For 13 crystals that contain lithium, the band gap, Debye temperature and shear modulus were calculated with PBEsol using VASP. The results are given below.

```
crystal	structure	band gap (eV)	elastic Debye temperature (K)	shear modulus (GPa)
Li2PtO2	Immm	1.6	377.5	47
LiNiH2	P4/mmm	0.0	714.1	71
LiIn2Pd	Heusler	0.0	254.2	32
Li2TaSbO6	R-3	3.0	602.7	105
CsLi3Br4	Pm-3m	2.9	177.7	9
LiNbO3	cubic perovskite	1.7	719.1	101
BaLiP	P6_3/mmc	0.9	317.6	31
Li2LuBiS4	C2/m	1.9	285.5	30
Li3Al2	R-3m	0.0	625.6	36
SrLi3	Fm-3m	0.0	114.8	2
Li2Al3AgTe6	P31m	0.4	190.3	15
LiAg2Si	Heusler	0.0	318.5	39
LiPt3	Cu3Au type	0.0	326.2	98
```

For the 3 crystals that contain oxygen, the mean band gap is 2.1 eV. For the remaining crystals it is 0.6 eV. The band gap and the shear modulus show no clear relation in this table.